Table of gap between filled and empty levels, maximum shift of a host atom and outward shift of the neighbours for point defects in crystals that contain sulfur

Calculations with optB88-vdW in CP2K give the gap between filled and empty levels, maximum shift of a host atom and outward shift of the neighbours of 7 point defects in crystals that contain sulfur. The table collects the results.

| crystal | crystal structure | defect | gap between filled and empty levels (eV) | max. shift of a host atom (Å) | mean outward shift of neighbours (Å) |
|---|---|---|---|---|---|
| Zn2SeS | R3m | Se-on-S antisite (site 2 of 2), cell of 32 atoms | 1.230 | 0.08 | 0.08 |
| PtSnS4 | P-3m1 | S vacancy (next to 3 Pt), cell of 23 atoms | 0.331 | 0.04 | 0.03 |
| TaReMo2S8 | Pmm2 | Ta-on-Mo antisite (site 2 of 2), cell of 24 atoms | 0.000 | 0.02 | 0.01 |
| SnS2 | P6_3mc | S vacancy (site 1 of 2), cell of 23 atoms | 0.461 | 0.84 | 0.01 |
| ZrSnS4 | P2/m | Sn vacancy, cell of 23 atoms | 0.209 | 0.87 | −0.08 |
| Pb3Se2S | Immm | Se-on-Pb antisite (site 2 of 2), cell of 30 atoms | 0.313 | 0.41 | −0.12 |
| PdSeS | P2_1/c | Se vacancy, cell of 23 atoms | 0.000 | 0.64 | −0.23 |

Crystals with a larger gap between filled and empty levels tend to have a larger outward shift of the neighbours as well. The rule is not strict. The Se-on-Pb antisite in Pb3Se2S is an exception. Its gap between filled and empty levels is larger than that of the Ta-on-Mo antisite in TaReMo2S8 (0.313 eV against 0.000 eV). Yet its outward shift of the neighbours, −0.12 Å, is smaller than that of the Ta-on-Mo antisite in TaReMo2S8, 0.01 Å.